The table below holds calculated values of change in volume per atom and distance to the site's neighbours for 13 point defects in crystals that contain tellurium. All of them come from rVV10 runs in the unnamed code.

```
crystal      crystal structure                      defect  change in volume (%)  mean distance to neighbours (Å)
Mo2Te3S                     Cm                     8.33% P                 -2.51                            2.440
WMoTe2S2                  P3m1                      25% As                  0.99                            2.575
Mo4Te5S3                    Cm                    8.33% As                 -0.19                            2.594
Bi5SbTe3Se3               P3m1                    6.67% Co                 -2.60                            2.618
WMo3Te8                  P-6m2  Sb-doped, cell of 36 atoms                 -0.68                            2.777
GeSb2Te2Se2                R3m                      25% As                 -1.40                            2.793
W4Te7Se                   P3m1  Nb-doped, cell of 36 atoms                  0.31                            2.804
SiTe2                CdI2 type                    4.17% Al                  0.02                            2.810
ZrWTe2S2                 P-6m2  Sb-doped, cell of 24 atoms                 -0.56                            2.815
Bi2Te3                    R-3m  As-doped, cell of 35 atoms                 -1.50                            2.892
NbTe2                CdI2 type                    12.5% Bi                 -0.86                            2.980
Hf3Te2                  I4/mmm                    6.67% Ti                 -0.73                            3.079
Bi3Te2S                  P-3m1                    6.25% Se                 -0.73                            3.215
```

The distance to the site's neighbours ranges from 2.440 Å for Mo2Te3S with 8.33% P to 3.215 Å for Bi3Te2S with 6.25% Se. Knowing the change in volume per atom tells us little about the distance to the site's neighbours here. We split the table: the 4 crystals that contain molybdenum average 2.596 Å in distance to the site's neighbours, the others 2.890 Å.